Computed density of states near the Fermi level, net spin moment per atom and degree of spin polarisation near the Fermi level of crystals that contain palladium

Using vdW-DF within SIESTA 5.4.2, we calculated the density of states near the Fermi level, net spin moment per atom and degree of spin polarisation near the Fermi level of 13 crystals that contain palladium. The results are collected in the table. Prior to these calculations, all structures had been relaxed using PBEsol.

| crystal | DOS within 0.2 eV of the Fermi level (states/eV per atom) | net moment per atom (μB) | degree of spin polarisation (%) |
|---|---|---|---|
| Ni2Pd (C2/c) | 1.6 | 0.56 | 81 |
| Ni3Pd (R-3m) | 1.6 | 0.56 | 76 |
| FeNi3Pd2 (P4mm) | 1.3 | 0.88 | 73 |
| CoNi2Pd2 (R3m) | 1.3 | 0.73 | 74 |
| CoPd (P4/mmm) | 1.2 | 1.08 | 79 |
| Co2Pd (Immm) | 1.1 | 1.25 | 78 |
| CoPd (Pmma) | 1.1 | 1.10 | 78 |
| Fe3Pd (Cu3Au type) | 1.1 | 2.09 | 75 |
| Co2NiPd (P2_1/m) | 1.0 | 1.08 | 70 |
| Fe4Co2NiPd (P4mm) | 0.9 | 1.92 | 69 |
| MnFeNi3Pd3 (Pmm2) | 0.7 | 1.20 | 45 |
| MnFePd6 (P4/mmm) | 0.7 | 1.09 | 25 |
| Fe2PdPt (Pmmm) | 0.6 | 1.62 | 51 |

The net spin moment per atom generally runs counter to the density of states near the Fermi level, being smaller in crystals whose density of states near the Fermi level is higher. One departure from the trend concerns Fe3Pd and MnFePd6: the density of states near the Fermi level of Fe3Pd is higher (1.1 states/eV per atom versus 0.7 states/eV per atom), yet its net spin moment per atom (2.09 μB) is larger than that of MnFePd6 (1.09 μB). Averaged over the 6 crystals that contain iron, the net spin moment per atom is 1.47 μB. The other crystals average 0.91 μB.